# Computed values of elastic constant C33, transverse speed of sound, elastic constant C44 and volume per atom, crystals of space group P6_3/mmc

Listed below are the elastic constant C33, transverse speed of sound, elastic constant C44 and volume per atom of 9 crystals of space group P6_3/mmc, as calculated with SevenNet-0 in SevenNet 0.13.0.

| crystal | C33 (GPa) | transverse speed of sound (km/s) | C44 (GPa) | volume per atom (Å³) |
|---|---|---|---|---|
| ScTlS2 | 89.4 | 1.761 | 12 | 23.446 |
| KLaO2 | 186.1 | 2.617 | 12 | 22.283 |
| InCuO2 | 296.3 | 2.141 | 12 | 14.209 |
| Ti2GaCo3 | 277.0 | 2.386 | 22 | 12.950 |
| Zr2InC | 175.1 | 2.435 | 41 | 18.580 |
| Zn2Ga2O5 | 266.8 | 2.827 | 46 | 11.384 |
| Zr2AlC | 198.2 | 2.949 | 49 | 17.592 |
| Zn2Al2O5 | 315.3 | 3.421 | 54 | 10.576 |
| MoB2 | 553.6 | 4.107 | 97 | 9.248 |

The volume per atom and the elastic constant C33 tend to move in opposite directions: where the volume per atom is larger, the elastic constant C33 is usually lower. This does not hold for InCuO2 and Zn2Ga2O5. The volume per atom of InCuO2 is larger (14.209 Å³ against 11.384 Å³), but its elastic constant C33 of 296.3 GPa is higher than the 266.8 GPa of Zn2Ga2O5. Of all crystals here, MoB2 comes out with the smallest volume per atom, 9.248 Å³. At the other end is ScTlS2, with 23.446 Å³.